# Computed maximum atomic spin moment and degree of spin polarisation near the Fermi level of crystals that contain nitrogen

Listed below are 11 crystals that contain nitrogen. For each, the maximum atomic spin moment and degree of spin polarisation near the Fermi level were obtained by calculation with PBEsol in Quantum ESPRESSO 7.5.

```
crystal    structure  max. spin moment of an atom (μB)  degree of spin polarisation (%)
KMnCuN2        P-4m2                               2.5                            55.28
FePb2N2       I4/mmm                               2.5                            26.72
Nb2CrN3       I4/mmm                               2.2                            11.21
Ti3CrN4        Pm-3m                               2.0                             3.27
Hf4CrN5         I4/m                               1.9                            11.77
VCrN2         P4/mmm                               1.9                            24.26
Mn6GaInN2     P4/mmm                               1.8                            32.28
Ta2CrCN2        Imm2                               1.3                             1.50
Co8GeN         P-42m                               1.3                            36.45
VW2N3           Immm                               1.1                            28.93
ZrHfVN3         Imm2                               0.9                            20.31
```

With respect to the degree of spin polarisation near the Fermi level, the extremes are KMnCuN2 at 55.28 % and Ta2CrCN2 at 1.50 %. The degree of spin polarisation near the Fermi level gives no reliable indication of the maximum atomic spin moment in this set. The mean degree of spin polarisation near the Fermi level is 10.40 % over the 5 crystals that contain chromium and 33.33 % over the remaining ones.